For 8 sheets that contain sulfur, the table gives the energy above the bulk and electron affinity as calculated with PBE+D3(BJ) in Quantum ESPRESSO.

```
crystal           form  energy above the bulk (J/m²)  electron affinity (eV)
CaBiS2F   single layer                          0.67                   4.156
Sb2SeSI2      2 layers                          0.57                   4.579
Sb2S2IBr  single layer                          0.48                   3.840
Sb4Se3S3      2 layers                          0.38                   4.995
Bi4Te3S3      2 layers                          0.36                   4.956
SiSn3S8       2 layers                          0.35                   5.358
SnS2          2 layers                          0.33                   5.276
P2S3          2 layers                          0.32                   3.568
```

The electron affinity does not follow the energy above the bulk in any clear way here. At the top of the range for energy above the bulk stands CaBiS2F with 0.67 J/m². At the bottom stands P2S3 with 0.32 J/m².